## Calculated values: defect formation energy and gap between filled and empty levels of point defects in crystals that contain tungsten

The table below lists defect formation energy and gap between filled and empty levels for 15 point defects in crystals that contain tungsten, calculated with rev-vdW-DF2 in Quantum ESPRESSO.

```
crystal      crystal structure                                                      defect  defect formation energy (eV)  gap between filled and empty levels (eV)
W3MoTe4Se4                P3m1                  Se vacancy (site 1 of 4), cell of 35 atoms                           3.4                                     0.147
W2TeSe3                  P-3m1           Te-on-W antisite (next to 6 Se), cell of 36 atoms                           4.5                                     0.000
W4Se7S                    P3m1             S-on-W antisite (site 1 of 4), cell of 36 atoms                           4.6                                     0.000
WMoTeSe3                  P3m1  Mo-on-W antisite (next to 3 Se and 3 Te), cell of 36 atoms                          -0.5                                     0.320
W2Mo2Te3Se5                 Cm           Te-on-Se antisite (site 1 of 5), cell of 24 atoms                           0.8                                     0.722
WMo3Se4S4                   Pm                  Se vacancy (site 4 of 4), cell of 23 atoms                           2.7                                     0.512
WMoTe3Se                  P3m1           Mo-on-Te antisite (site 1 of 3), cell of 24 atoms                           3.9                                     0.000
WMoTe2Se2                 P3m1                                 W vacancy, cell of 23 atoms                           2.9                                     0.000
W3MoSe8                  P-6m2                  Se vacancy (site 1 of 4), cell of 35 atoms                           3.0                                     0.698
WTeSe                    P-6m2                                Te vacancy, cell of 23 atoms                           2.1                                     0.332
WTe2                  P6_3/mmc                           Te interstitial, cell of 25 atoms                           4.3                                     0.000
WMoS4                    P-6m2                            S interstitial, cell of 25 atoms                           2.7                                     0.484
WSeS                    P6_3mc                                Se vacancy, cell of 23 atoms                           2.9                                     0.405
W3Se2S4                     Cm          W vacancy (next to 5 S and 1 Se), cell of 26 atoms                           6.1                                     0.000
WMoTe4                   P-6m2            W-on-Te antisite (next to 3 W), cell of 24 atoms                           4.4                                     0.000
```

Gap between filled and empty levels and defect formation energy run against each other here: a larger gap between filled and empty levels mostly comes with a lower defect formation energy. The Se vacancy in W3MoSe8 and the Mo-on-W antisite in WMoTeSe3 do not fit the tendency. The gap between filled and empty levels of the Se vacancy in W3MoSe8 is larger (0.698 eV against 0.320 eV), while its defect formation energy is higher (3.0 eV against -0.5 eV). The Se vacancy in W3MoTe4Se4 and the W vacancy in WMoTe2Se2 are another exception: the Se vacancy in W3MoTe4Se4 has the larger gap between filled and empty levels (0.147 eV against 0.000 eV), yet its defect formation energy is higher (3.4 eV against 2.9 eV).

Defect energies are for neutral defects, with atoms exchanged with the pure elements.